Tabulated effective electron mass, effective hole mass, volume per atom and formation energy for crystals that contain aluminium

In the table that follows, 7 crystals that contain aluminium are listed together with their effective electron mass, effective hole mass, volume per atom and formation energy, as calculated with AM05 in SIESTA 5.4.2.

| crystal | electron mass (mₑ) | hole mass (mₑ) | volume per atom (Å³) | formation energy (eV/atom) |
|---|---|---|---|---|
| Sc2AlInN4 (Cm) | 0.51 | 0.475 | 10.9 | −1.332 |
| AlInO3 (R3c) | 0.28 | 2.997 | 10.3 | −2.258 |
| AlSb (wurtzite) | 0.15 | 0.209 | 29.7 | −0.098 |
| NaAlCd2Te4 (I-42m) | 0.13 | 0.312 | 34.2 | −0.470 |
| Al5GaSb2As4 (P1) | 0.10 | 0.188 | 25.1 | −0.292 |
| YAlN2 (P4/mmm) | 0.09 | 0.201 | 12.0 | −1.243 |
| AlGa2As3 (Cm) | 0.05 | 0.132 | 23.3 | −0.365 |

The effective electron mass ranges from 0.05 mₑ for AlGa2As3 to 0.51 mₑ for Sc2AlInN4. A tendency is seen for the effective electron mass to increase with the effective hole mass: crystals with a larger effective hole mass mostly show a larger effective electron mass. An exception is provided by AlInO3 and Sc2AlInN4. The effective hole mass is larger for AlInO3, at 2.997 mₑ compared with 0.475 mₑ, yet the effective electron mass of AlInO3 is smaller, at 0.28 mₑ compared with 0.51 mₑ.

Calculations of this kind do not show whether all of these crystals can be made, and some of them exist only on paper.